Density of states near the Fermi level, maximum atomic spin moment, degree of spin polarisation near the Fermi level and density computed for a set of crystals of three elements

Each of the 10 crystals of three elements in the table was calculated with WC in Quantum ESPRESSO 7.5, and the table gives the resulting density of states near the Fermi level, maximum atomic spin moment, degree of spin polarisation near the Fermi level and density.

| crystal | DOS within 0.2 eV of the Fermi level (states/eV per atom) | max. spin moment of an atom (μB) | degree of spin polarisation (%) | density (g/cm³) |
|---|---|---|---|---|
| HfCoSi (half-Heusler) | 1.7 | 0.2 | 8.7 | 9.3 |
| MnNi2Sn (Heusler) | 0.6 | 3.5 | 26.4 | 9.0 |
| CoMoSi (half-Heusler) | 1.4 | 0.2 | 30.2 | 7.3 |
| ScFe3B2 (P6/mmm) | 0.8 | 1.2 | 44.8 | 6.3 |
| MnPdSb (half-Heusler) | 0.3 | 3.9 | 54.8 | 8.1 |
| AlCo2Cu (P-6m2) | 1.2 | 1.2 | 56.3 | 7.6 |
| Co2CuAg (P-6m2) | 1.0 | 1.8 | 70.6 | 9.6 |
| AlFe2Mo (Heusler) | 0.9 | 0.5 | 81.0 | 8.0 |
| TiAlSb2 (P-4m2) | 0.9 | 0.7 | 83.6 | 4.4 |
| AlFe2W (Heusler) | 0.8 | 0.5 | 86.8 | 11.0 |

In density of states near the Fermi level, the table spans from MnPdSb, at 0.3 states/eV per atom, up to HfCoSi, at 1.7 states/eV per atom. Crystals with a higher density of states near the Fermi level tend to have a smaller maximum atomic spin moment, though not in every case. The comparison of Co2CuAg with AlFe2W runs against the tendency: the density of states near the Fermi level of Co2CuAg is higher (1.0 states/eV per atom against 0.8 states/eV per atom), whereas its maximum atomic spin moment is larger (1.8 μB against 0.5 μB). Likewise, AlCo2Cu has the higher density of states near the Fermi level when set against AlFe2Mo, at 1.2 states/eV per atom versus 0.9 states/eV per atom, while its maximum atomic spin moment, at 1.2 μB, is larger than the 0.5 μB of AlFe2Mo. The 4 crystals that contain cobalt have a mean density of states near the Fermi level of 1.3 states/eV per atom, compared with 0.7 states/eV per atom for the others.